Properties of crystals of four elements: minimum direct gaps

Calculations with PBEsol in Quantum ESPRESSO 7.5 supplied the minimum direct gaps shown below for 9 crystals of four elements. The column of mean atomic mass is fixed by the formula of each crystal and is not a computed result.

| crystal | structure | minimum direct gap (eV) | mean atomic mass (u) |
|---|---|---|---|
| TlGeI2Br | Cm | 0.9 | 122 |
| GaAu2BiO4 | P-3m1 | 1.0 | 92 |
| Al4Ga2Sb5As | Cm | 0.5 | 78 |
| La2ZrPbO6 | R32 | 1.8 | 67 |
| Ga6SbAsP4 | Cm | 0.7 | 62 |
| ScHf2AgO6 | I-42m | 2.1 | 61 |
| Ba3TiSn2O9 | P-3m1 | 2.8 | 56 |
| Mg2CdSnO4 | I4mm | 1.9 | 43 |
| NaLiCrO4 | Cmcm | 2.7 | 21 |

No crystal in the table exceeds the minimum direct gap of Ba3TiSn2O9, which is 2.8 eV, and none falls below that of Al4Ga2Sb5As, which is 0.5 eV. There is a general tendency for the mean atomic mass to be lower in crystals with a larger minimum direct gap. The tendency does not hold for TlGeI2Br and Al4Ga2Sb5As. With a minimum direct gap of 0.9 eV, TlGeI2Br exceeds Al4Ga2Sb5As (0.5 eV), while its mean atomic mass of 122 u is higher than the 78 u of Al4Ga2Sb5As.